We calculated the volume per atom and density of states near the Fermi level for 10 crystals of space group P2/m using PBE in CP2K 2026.2, and the results are gathered in the table.

<table>
<tr><th>crystal</th><th>volume per atom (Å³)</th><th>DOS within 0.2 eV of the Fermi level (states/eV per atom)</th></tr>
<tr><td>AgAuPt2</td><td>16.53</td><td>0.5</td></tr>
<tr><td>TaMo7</td><td>16.16</td><td>0.6</td></tr>
<tr><td>AlCu2Pt</td><td>13.63</td><td>0.3</td></tr>
<tr><td>ZrTiGe2</td><td>18.05</td><td>0.5</td></tr>
<tr><td>ZrVMo2</td><td>16.52</td><td>1.2</td></tr>
<tr><td>Ti2RuMo</td><td>15.40</td><td>1.1</td></tr>
<tr><td>Al5Cu</td><td>15.60</td><td>0.4</td></tr>
<tr><td>NaLiSn4As4</td><td>26.12</td><td>0.3</td></tr>
<tr><td>AlSbP2F2</td><td>19.74</td><td>0.3</td></tr>
<tr><td>WMo3N4</td><td>10.16</td><td>0.4</td></tr>
</table>

At 26.12 Å³, NaLiSn4As4 tops the table in volume per atom, while WMo3N4 sits at the bottom with 10.16 Å³. In this table the density of states near the Fermi level and the volume per atom show no clear relation to each other. Averaged over the 4 crystals that contain molybdenum, the volume per atom is 14.56 Å³, compared with 18.28 Å³ for the rest.

As a rule, PBE overestimates volumes slightly. The densities are therefore slightly lower than measured ones.